## The electron affinity, ionisation energy and minimum direct gap of films with (010) faces from calculations

This table gives calculated electron affinity, ionisation energy and minimum direct gap for 11 films with (010) faces. All values come from HSE06@PBE calculations that we run in GPAW 26.7.0. Before these calculations, we relax the crystal structures with PBEsol.

```
crystal          crystal structure              film  electron affinity (eV)  ionisation energy (eV)  minimum direct gap (eV)
Ga5SbAs4(010)                   Cm             8.2 Å                    3.71                   5.213                    1.753
SiGeO4(010)                 P2_1/c             8.6 Å                    4.95                   9.843                    4.892
Li3Al2GaO6(010)               C2/m             4.3 Å                    2.69                   6.739                    4.052
Si2Ge(010)                    Imma  17.5 Å, H-capped                    3.45                   4.739                    1.331
Ge4Te2SeS(010)                  Cm             4.0 Å                    3.71                   4.814                    1.292
GePbSeS(010)                Pmn2_1            11.5 Å                    2.68                   3.702                    1.163
HfWN2O2(010)                    Pc            15.1 Å                    4.33                   7.182                    2.921
LiLa2TaO6(010)              P2_1/c             8.6 Å                    1.55                   6.562                    5.119
Na3AlGeSe(010)                Ima2             6.9 Å                    1.88                   2.919                    1.259
SrF2(010)                     Pnma             7.5 Å                    0.95                   9.061                    8.110
Ge2SnTe3(010)                   Cm             6.4 Å                    3.92                   4.781                    0.909
```

SrF2(010) has the largest minimum direct gap in the table (8.110 eV), and Ge2SnTe3(010) has the smallest minimum direct gap (0.909 eV). As a rule, the table shows a larger minimum direct gap for crystals whose ionisation energy is higher.

Compared with LiLa2TaO6(010), HfWN2O2(010) goes against the trend. It has a higher ionisation energy, 7.182 eV instead of 6.562 eV, and still its minimum direct gap of 2.921 eV is smaller than the 5.119 eV of LiLa2TaO6(010). The 6 crystals that contain germanium have a mean minimum direct gap of 1.808 eV, while the others average 4.391 eV.